### Crystals that contain osmium: computed phonon-limited resistivity at 300 K, density and electron–phonon coupling constant

Using the unnamed code with r2SCAN, the phonon-limited resistivity at 300 K, density and electron–phonon coupling constant were calculated for 7 crystals that contain osmium, and the table below gives the values.

\begin{tabular}{lrrr}
\hline
crystal & resistivity from phonons at 300 K (μΩ cm) & density (g/cm³) & electron–phonon coupling λ \\
\hline
HfOs (CsCl type) & 4.15 & 17.9 & 0.071 \\
ZrOs (CsCl type) & 4.19 & 13.3 & 0.112 \\
TiOs (CsCl type) & 4.31 & 13.5 & 0.081 \\
OsSi (CsCl type) & 4.51 & 14.3 & 0.172 \\
OsO2 (rutile) & 19.01 & 11.6 & 0.320 \\
Nb3Os (Pm-3n) & 24.70 & 11.4 & 0.522 \\
OsB2 (P6\_3/mmc) & 47.80 & 13.0 & 0.659 \\
\hline
\end{tabular}

Among these crystals, the highest density belongs to HfOs (17.9 g/cm³) and the lowest density to Nb3Os (11.4 g/cm³). In most cases, a crystal with a higher density has a smaller electron–phonon coupling constant.

An exception to the tendency is found in OsSi and ZrOs, where the density is higher for OsSi (14.3 g/cm³ versus 13.3 g/cm³) while the electron–phonon coupling constant of OsSi is larger (0.172 versus 0.112). Replacing one element by the next one down its group, as in TiOs 13.5 g/cm³, ZrOs 13.3 g/cm³, HfOs 17.9 g/cm³, does not shift the density in one direction all the way.